# Calculated density of states near the Fermi level and work function for films with (10-10) faces

The values of density of states near the Fermi level and work function shown here for 15 films with (10-10) faces were obtained from calculations with LDA, run in GPAW.

```json
[
  {"crystal": "Ag2F(10-10)", "crystal structure": "CdI2 type", "film": "7.5 Å", "DOS within 0.2 eV of the Fermi level (states/eV per atom)": 0.157, "work function (eV)": 5.2},
  {"crystal": "TaN(10-10)", "crystal structure": "–", "film": "7 Å, Ta at the surface", "DOS within 0.2 eV of the Fermi level (states/eV per atom)": 0.378, "work function (eV)": 4.5},
  {"crystal": "CuPtSn2(10-10)", "crystal structure": "P-3m1", "film": "10.6 Å", "DOS within 0.2 eV of the Fermi level (states/eV per atom)": 0.473, "work function (eV)": 4.6},
  {"crystal": "Al5W(10-10)", "crystal structure": "P6_322", "film": "8.4 Å", "DOS within 0.2 eV of the Fermi level (states/eV per atom)": 0.495, "work function (eV)": 4.4},
  {"crystal": "Zr2HfN3(10-10)", "crystal structure": "P-3m1", "film": "8.3 Å", "DOS within 0.2 eV of the Fermi level (states/eV per atom)": 0.497, "work function (eV)": 4.0},
  {"crystal": "RbC8(10-10)", "crystal structure": "P6/mmm", "film": "8.5 Å", "DOS within 0.2 eV of the Fermi level (states/eV per atom)": 0.535, "work function (eV)": 3.3},
  {"crystal": "AgAuSnPb(10-10)", "crystal structure": "–", "film": "7 Å, Pb at the surface", "DOS within 0.2 eV of the Fermi level (states/eV per atom)": 0.599, "work function (eV)": 4.2},
  {"crystal": "InNi(10-10)", "crystal structure": "P6/mmm", "film": "14.8 Å", "DOS within 0.2 eV of the Fermi level (states/eV per atom)": 0.639, "work function (eV)": 4.7},
  {"crystal": "CuO(10-10)", "crystal structure": "wurtzite", "film": "5.4 Å", "DOS within 0.2 eV of the Fermi level (states/eV per atom)": 0.706, "work function (eV)": 6.0},
  {"crystal": "Hf2CN(10-10)", "crystal structure": "P-3m1", "film": "5.4 Å", "DOS within 0.2 eV of the Fermi level (states/eV per atom)": 0.740, "work function (eV)": 3.7},
  {"crystal": "CoRe3(10-10)", "crystal structure": "–", "film": "9 Å, Re at the surface", "DOS within 0.2 eV of the Fermi level (states/eV per atom)": 0.893, "work function (eV)": 5.0},
  {"crystal": "Ti4Al(10-10)", "crystal structure": "–", "film": "13 Å, Al at the surface", "DOS within 0.2 eV of the Fermi level (states/eV per atom)": 1.008, "work function (eV)": 4.8},
  {"crystal": "Ru3Mo(10-10)", "crystal structure": "–", "film": "9 Å, Mo at the surface", "DOS within 0.2 eV of the Fermi level (states/eV per atom)": 1.062, "work function (eV)": 4.5},
  {"crystal": "CoRu3(10-10)", "crystal structure": "–", "film": "9 Å, Co at the surface", "DOS within 0.2 eV of the Fermi level (states/eV per atom)": 1.286, "work function (eV)": 5.2},
  {"crystal": "Ti4Ta(10-10)", "crystal structure": "–", "film": "13 Å, Ta at the surface", "DOS within 0.2 eV of the Fermi level (states/eV per atom)": 1.377, "work function (eV)": 4.4}
]
```

In this table, work function and density of states near the Fermi level show no clear relation to each other. In density of states near the Fermi level, the table spans from Ag2F(10-10), at 0.157 states/eV per atom, up to Ti4Ta(10-10), at 1.377 states/eV per atom.